## Calculated Debye temperature and elastic constant C11 for a set of crystals that contain zirconium

For each of 13 crystals that contain zirconium, we calculated the Debye temperature and elastic constant C11 with SevenNet-l3i5, using SevenNet.

| crystal | structure | elastic Debye temperature (K) | C11 (GPa) |
|---|---|---|---|
| Zr2Hf3C4N | R3m | 538 | 427.71 |
| Zr3C2N | I4/mmm | 647 | 416.13 |
| ZrHfN2 | P4/mmm | 497 | 407.46 |
| Zr4HfN5 | R-3m | 553 | 406.50 |
| Zr2MoN3 | P-3m1 | 447 | 384.69 |
| ZrIr3 | Cu3Au type | 323 | 381.89 |
| KLaZr2O6 | P4/mmm | 524 | 286.33 |
| ZrNbSiC | R3m | 490 | 285.29 |
| Ba3Zr2HfO9 | P-3m1 | 494 | 269.59 |
| ZrTiCo2O6 | R3 | 438 | 249.33 |
| ZrCo3 | Cu3Au type | 320 | 215.61 |
| Zr4Ti4ZnAg3 | I4mm | 247 | 138.13 |
| ZrMoS8 | P422 | 322 | 88.30 |

The Debye temperature ranges from 247 K for Zr4Ti4ZnAg3 to 647 K for Zr3C2N. On the whole, the higher the elastic constant C11, the higher the Debye temperature. ZrIr3 goes against the trend when set beside Ba3Zr2HfO9. Its elastic constant C11 is higher, 381.89 GPa against 269.59 GPa, while its Debye temperature is lower, 323 K against 494 K.